# Table of mean nearest-neighbour distance and density for crystals of space group Cm

The table lists the calculated mean nearest-neighbour distance and density of 19 crystals of space group Cm, obtained with SevenNet-l3i5 in SevenNet. The column of mean atomic mass comes from the formula, not from the calculations. These results say nothing about whether each crystal can be made, and some of them have only been proposed on paper.

| crystal | mean nearest-neighbour distance (Å) | density (g/cm³) | mean atomic mass (u) |
|---|---|---|---|
| Ge2Sb2Te5 | 2.869 | 5.88 | 114 |
| Ga2In3Sb3As2 | 2.650 | 5.36 | 100 |
| W3Si5Ge | 2.624 | 10.07 | 85 |
| Sc3ZrHf4Si4Ge4 | 2.649 | 7.63 | 84 |
| NiCu4Ag3 | 2.593 | 9.33 | 80 |
| AlGaIn3As3N2 | 2.202 | 5.63 | 69 |
| Ga6As5P | 2.440 | 4.91 | 69 |
| Ta3NbO10 | 1.950 | 6.64 | 57 |
| ZrSi5Ge6 | 2.431 | 4.27 | 56 |
| Al3GaIn2As3N3 | 2.098 | 4.82 | 54 |
| Mg2TeS | 2.567 | 3.05 | 52 |
| AlGa2InP4 | 2.402 | 3.79 | 51 |
| Ta2Nb4O15 | 1.947 | 5.73 | 46 |
| LuAlGa2O6 | 1.873 | 6.16 | 44 |
| Al3InP4 | 2.403 | 2.99 | 40 |
| Y2ScNbO7 | 1.990 | 3.97 | 39 |
| Si4Ge | 2.379 | 2.92 | 37 |
| Sc2AlInN4 | 2.171 | 5.33 | 36 |
| Zn2Al3GaO8 | 1.922 | 4.69 | 29 |

Among these crystals, Ge2Sb2Te5 has the largest mean nearest-neighbour distance, at 2.869 Å, and LuAlGa2O6 the smallest mean nearest-neighbour distance, at 1.873 Å. As a tendency, a larger mean nearest-neighbour distance is found together with a higher mean atomic mass.

Against this tendency, Ta3NbO10 has a higher mean atomic mass than Al3InP4 (57 u and 40 u) and still a smaller mean nearest-neighbour distance (1.950 Å and 2.403 Å). Ta3NbO10 and ZrSi5Ge6 have nearly the same mean atomic mass (57 u and 56 u) but clearly different values of mean nearest-neighbour distance (1.950 Å and 2.431 Å).